**Effective hole mass and effective electron mass across crystals of three elements**

For 11 crystals of three elements, the effective hole mass and effective electron mass were calculated with revPBE, using FLEUR. The results are collected in the table that follows. The geometries were not optimised in these calculations but taken from an earlier relaxation with PBEsol. No calculation was needed for the mean atomic mass, which is fixed by the composition of each crystal.

```
crystal          hole mass (mₑ)  electron mass (mₑ)  mean atomic mass (u)
GaInN2 (P3m1)              0.18               0.061                  53.1
AlBN2 (R-3m)               0.68               0.438                  16.5
K4Br3Cl (Im-3m)            1.07               0.356                  53.9
TiSiC2 (P-4m2)             0.76               0.451                  25.0
Zn3CdTe4 (Cm)              0.21               0.091                 102.4
ZnCdTe2 (P3m1)             0.24               0.087                 108.2
Zn2TeS (P3m1)              0.27               0.153                  72.6
Rb4ICl3 (Pm-3m)            1.28               0.418                  71.9
CaZn2N2 (P-3m1)            0.30               0.135                  39.8
Mg2PCl (P-6m2)             0.68               0.313                  28.8
Al2AsP (R3m)               0.30               0.324                  40.0
```

Read row by row, the table suggests that the effective electron mass mostly follows the effective hole mass upward. The tendency does not hold everywhere. For K4Br3Cl, the effective hole mass is 1.07 mₑ, above the 0.68 mₑ of AlBN2, but the effective electron mass of K4Br3Cl, 0.356 mₑ, is smaller than that of AlBN2, 0.438 mₑ. The effective electron mass ranges from 0.061 mₑ for GaInN2 to 0.451 mₑ for TiSiC2.